Computed entropy at 298 K, lattice parameter b, lattice parameter c and Debye temperature of crystals of space group Pm

For 8 crystals of space group Pm, the entropy at 298 K, lattice parameter b, lattice parameter c and Debye temperature given here were obtained from calculations with PBEsol, performed in VASP.

```json
[
  {"crystal": "BaSr3Br2N2", "entropy at 298 K (J/(K·mol of atoms))": 37.59, "b (Å)": 3.9335, "c (Å)": 7.780, "elastic Debye temperature (K)": 261.53},
  {"crystal": "Sr3CaBr2N2", "entropy at 298 K (J/(K·mol of atoms))": 34.08, "b (Å)": 3.8371, "c (Å)": 7.523, "elastic Debye temperature (K)": 308.40},
  {"crystal": "Al3GaSb4", "entropy at 298 K (J/(K·mol of atoms))": 34.57, "b (Å)": 4.3432, "c (Å)": 7.509, "elastic Debye temperature (K)": 270.67},
  {"crystal": "SrCa3Br2N2", "entropy at 298 K (J/(K·mol of atoms))": 30.61, "b (Å)": 3.7238, "c (Å)": 7.288, "elastic Debye temperature (K)": 360.31},
  {"crystal": "Al3InAs4", "entropy at 298 K (J/(K·mol of atoms))": 30.38, "b (Å)": 4.0763, "c (Å)": 7.060, "elastic Debye temperature (K)": 326.84},
  {"crystal": "GaAl3As4", "entropy at 298 K (J/(K·mol of atoms))": 28.92, "b (Å)": 4.0077, "c (Å)": 6.931, "elastic Debye temperature (K)": 360.42},
  {"crystal": "Al3InP4", "entropy at 298 K (J/(K·mol of atoms))": 23.82, "b (Å)": 3.9284, "c (Å)": 6.806, "elastic Debye temperature (K)": 432.48},
  {"crystal": "Al3InN4", "entropy at 298 K (J/(K·mol of atoms))": 13.26, "b (Å)": 3.1995, "c (Å)": 5.590, "elastic Debye temperature (K)": 676.73}
]
```

The highest entropy at 298 K in the table belongs to BaSr3Br2N2, with 37.59 J/(K·mol of atoms). The lowest entropy at 298 K is that of Al3InN4, with 13.26 J/(K·mol of atoms). Crystals with a higher entropy at 298 K generally have a larger lattice parameter c as well, although the relation is not strict. Al3GaSb4 and Sr3CaBr2N2 do not follow the tendency. The entropy at 298 K is 34.57 J/(K·mol of atoms) for Al3GaSb4 and 34.08 J/(K·mol of atoms) for Sr3CaBr2N2, so higher for Al3GaSb4, while the lattice parameter c of Al3GaSb4 (7.509 Å) is smaller than that of Sr3CaBr2N2 (7.523 Å).

These calculations make no statement about whether the crystals can all be obtained, and certain of them are known only as computed structures.